**Density and volume per atom across a set of crystals that contain copper**

For this report, 11 crystals that contain copper were studied. Their density and volume per atom, as calculated with PBE+D3(BJ) in the unnamed code, are shown in the table. Unlike the other columns, the mean atomic mass was not calculated in the runs but simply worked out from the formula.

| crystal | mean atomic mass (u) | density (g/cm³) | volume per atom (Å³) |
|---|---|---|---|
| CuI (P4/nmm) | 95.2 | 6.29 | 25.2 |
| Cu2ZnSnS4 (I-4) | 54.9 | 4.65 | 19.6 |
| Cu2O (Pn-3m) | 47.7 | 6.18 | 12.8 |
| YCu (CsCl type) | 76.2 | 6.30 | 20.1 |
| Al2Cu (I4/mcm) | 39.2 | 4.56 | 14.3 |
| Al2Cu (I4/mmm) | 39.2 | 4.20 | 15.5 |
| CuAu (P4/mmm) | 130.3 | 15.09 | 14.3 |
| CuAu3 (Cu3Au type) | 163.6 | 17.11 | 15.9 |
| Cu3Au (Cu3Au type) | 96.9 | 12.51 | 12.9 |
| CuSi12 (P-62m) | 30.8 | 2.74 | 18.7 |
| ZnCu (CsCl type) | 64.5 | 8.68 | 12.3 |

Looking at the density, the two ends of the range are CuAu3 with 17.11 g/cm³ and CuSi12 with 2.74 g/cm³. Crystals with a higher density mostly have a higher mean atomic mass as well, although this is a tendency and not a strict rule. ZnCu and CuI go against this tendency. ZnCu has the higher density of the two (8.68 g/cm³ against 6.29 g/cm³), but its mean atomic mass (64.5 u) is lower than that of CuI (95.2 u). Although the atoms of CuI are heavier, it is the less dense of the two because they take up more room, with a volume per atom of 25.2 Å³ compared with 12.3 Å³ for ZnCu. Density is the mean atomic mass divided by the volume per atom, so the larger volume explains the result. A mean density of 14.90 g/cm³ is found for the 3 crystals that contain gold, while the other crystals have a mean of 5.45 g/cm³.